Below are the calculated effective hole mass and longitudinal speed of sound of 11 crystals of three elements. All values come from optB88-vdW calculations in SIESTA 5.4.2.

| crystal | structure | hole mass (mₑ) | longitudinal speed of sound (km/s) |
|---|---|---|---|
| SrPbF4 | R-3m | 4.83 | 4.3 |
| YAlN2 | P3m1 | 1.71 | 6.7 |
| Li2AgI3 | Cmc2_1 | 0.99 | 2.4 |
| ZnSiN2 | R-3m | 0.68 | 8.1 |
| YGaN2 | R-3m | 0.67 | 6.0 |
| ZnGeN2 | R-3m | 0.64 | 7.2 |
| GaBN2 | R3m | 0.57 | 8.8 |
| Al4PN3 | Cm | 0.43 | 9.3 |
| Sc4GeTe7 | P-3m1 | 0.37 | 3.7 |
| B2PN | P-4m2 | 0.30 | 12.6 |
| KPbCl3 | cubic perovskite | 0.21 | 3.4 |

No clear link between the effective hole mass and the longitudinal speed of sound is apparent in these data. In this set, Li2AgI3 has the lowest longitudinal speed of sound, 2.4 km/s, and B2PN the highest, 12.6 km/s. The mean longitudinal speed of sound is 8.4 km/s for the 7 crystals that contain nitrogen and 3.5 km/s for all others.